# Minimum direct gaps calculated for crystals of three elements

Calculated values of the minimum direct gaps are reported for 14 crystals of three elements. PySCF was used throughout, with revPBE as the method. All calculations were performed on geometries previously relaxed with PBEsol. The mean atomic mass was obtained from the formula and not from the calculations.

| crystal | structure | minimum direct gap (eV) | mean atomic mass (u) |
|---|---|---|---|
| IrSbTe | Pca2_1 | 0.90 | 147.2 |
| AgAuI2 | R3m | 0.43 | 139.7 |
| CsGeI3 | R3m | 0.40 | 117.2 |
| Tl3AsS3 | R3m | 0.83 | 112.0 |
| InAlSb2 | P-4m2 | 0.59 | 96.3 |
| CsGeBr3 | R3m | 0.52 | 89.1 |
| In2AsP | R3m | 0.15 | 83.9 |
| CsGeCl3 | R3m | 1.17 | 62.4 |
| Al5InAs6 | Cm | 1.61 | 58.3 |
| CaHfO3 | cubic perovskite | 4.31 | 53.3 |
| SrZrO3 | cubic perovskite | 3.68 | 45.4 |
| K2PdC2 | P-3m1 | 1.46 | 41.7 |
| GeSiC2 | P-4m2 | 1.96 | 31.2 |
| NbAlO4 | P-4m2 | 2.20 | 30.6 |

- The largest minimum direct gap in the table is found for CaHfO3 (4.31 eV), and the smallest for In2AsP (0.15 eV).
- In most cases, the mean atomic mass is lower where the minimum direct gap is larger.
- A deviation is observed for IrSbTe compared with In2AsP. Its minimum direct gap is larger (0.90 eV against 0.15 eV), but its mean atomic mass (147.2 u) is higher than that of In2AsP (83.9 u).
- The mean minimum direct gap amounts to 3.40 eV for the 3 crystals that contain oxygen and to 0.91 eV for the others.